# Substitution energy and change in volume per atom of point defects in crystals that contain phosphorus, calculated values

Using PBEsol in VASP, we calculated the substitution energy and change in volume per atom of 12 point defects in crystals that contain phosphorus, which the table below summarizes.

```
crystal     crystal structure                                                                 defect  substitution energy (eV)  change in volume (%)
Al4SbAs2P                 R3m                                             Ge-doped, cell of 32 atoms                      0.27                 −1.70
AlBP2                    P3m1                                             Si-doped, cell of 36 atoms                      0.06                  2.44
GaInAsP                   R3m                                             Zn-doped, cell of 28 atoms                      0.42                 −0.86
MgCdSn2P4                 I-4                                             Sb-doped, cell of 32 atoms                      2.29                  2.15
AlPO4                     I-4                                             Ge-doped, cell of 30 atoms                      6.04                  4.76
Nb2AsP                     Cm                                             Mo-doped, cell of 24 atoms                      0.86                 −0.78
CaAgP                   P-62m                                             Zn-doped, cell of 27 atoms                      0.71                 −0.19
Be2Si2As3P                 Pm                                             Ga-doped, cell of 32 atoms                     −0.37                  0.59
AgP2                   P2_1/c                                             Ge-doped, cell of 24 atoms                      0.51                  0.33
GaP                      R-3m  Ge-doped, +0.75% biaxial strain in the (0001) plane, cell of 28 atoms                      1.11                  0.62
GaAlP2                    R3m                                             Te-doped, cell of 28 atoms                      1.35                  2.34
Ga2PN                    P3m1                                              S-doped, cell of 32 atoms                     −0.38                  4.09
```

Ge-doped AlPO4 has the largest change in volume per atom in the table, and Ge-doped Al4SbAs2P has the smallest change in volume per atom. Across these crystals, the change in volume per atom does not follow the substitution energy in any clear way. Crystals that contain arsenic, 4 in number, have a mean change in volume per atom of −0.69 %, whereas the others have one of 2.07 %.

Defect energies are for neutral defects, with atoms exchanged with the pure elements.